Calculated elastic constant C11, elastic constant C33 and density for crystals that contain aluminium

For 18 crystals that contain aluminium, the elastic constant C11, elastic constant C33 and density were calculated with MACE-MPA-0. The calculations were done in MACE 0.3.16. The table shows the results.

```
crystal            C11 (GPa)  C33 (GPa)  density (g/cm³)
Ta2Al3Pt (R-3m)          344      365.9            11.42
YSc2AlN4 (R3m)           365      415.9             4.72
AlB2AsP2 (P3m1)          165      214.5             3.39
ScAl2InN4 (I-4)          212      192.0             4.42
Al5P4N (R3m)             152      200.1             2.43
AlGaRu2 (P4/mmm)         335      338.3             8.98
TiMn4Al8 (I4/mmm)        242      177.7             4.36
HfTaAl4C5 (R3m)          419      345.2             6.84
ZnAlAsSe (R3m)           115      136.6             4.35
YAl2BO6 (R32)            240      284.5             4.26
Al4GaSb2As3 (R3m)        103      114.9             4.15
AlCuAg (P3m1)            135      182.4             7.22
TiNbAl2Co8 (R3m)         280      295.6             7.48
Al2GaInO6 (P-3m1)        289      318.4             5.27
NbAl10W (P312)           238      286.5             4.90
ScAlGaBiO6 (R3)          277      194.8             6.55
Sc2AlGaN4 (I-4)          173      178.8             3.93
Al2AsPO8 (I-4)            45       55.0             2.36
```

In most cases, a higher density goes with a higher elastic constant C11. Comparing AlCuAg and TiMn4Al8 shows an exception. The density is higher for AlCuAg (7.22 g/cm³) than for TiMn4Al8 (4.36 g/cm³). The elastic constant C11, however, is lower for AlCuAg (135 GPa) than for TiMn4Al8 (242 GPa). A mean density of 2.73 g/cm³ is found for the 3 crystals that contain phosphorus. The remaining crystals give a mean of 5.92 g/cm³.